Calculated mean nearest-neighbour distance, effective electron mass and band gap of crystals that contain yttrium

For 8 crystals that contain yttrium, we calculated mean nearest-neighbour distance, effective electron mass and band gap with PBE in VASP 6.6.1. The results are in the table.

```
crystal	structure	mean nearest-neighbour distance (Å)	electron mass (mₑ)	band gap (eV)
Y2AlGaO6	R-3	1.983	0.5	4.70
La2YScO6	P-3m1	2.305	0.5	1.97
Y4CdAs4S	R3m	2.717	0.4	1.07
YTaPb2S6	C2/m	2.570	0.5	0.73
LaY2ScO6	Cm	2.199	1.3	3.33
YAl2In2N5	Cm	1.998	0.2	1.16
Y2ScInN4	Cccm	2.353	0.3	0.81
Y2SiGeO7	Pm	1.785	0.5	4.17
```

The mean nearest-neighbour distance and the band gap mostly run against each other: a larger mean nearest-neighbour distance usually means a smaller band gap. Not all crystals follow this. Y2AlGaO6 has a larger mean nearest-neighbour distance than Y2SiGeO7, 1.983 Å against 1.785 Å. Its band gap, 4.70 eV, is still larger than the 4.17 eV of Y2SiGeO7. With 1.983 Å and 1.998 Å, Y2AlGaO6 and YAl2In2N5 are nearly equal in mean nearest-neighbour distance. Their band gap is not: 4.70 eV versus 1.16 eV. Of all crystals here, Y4CdAs4S has the largest mean nearest-neighbour distance (2.717 Å) and Y2SiGeO7 the smallest mean nearest-neighbour distance (1.785 Å).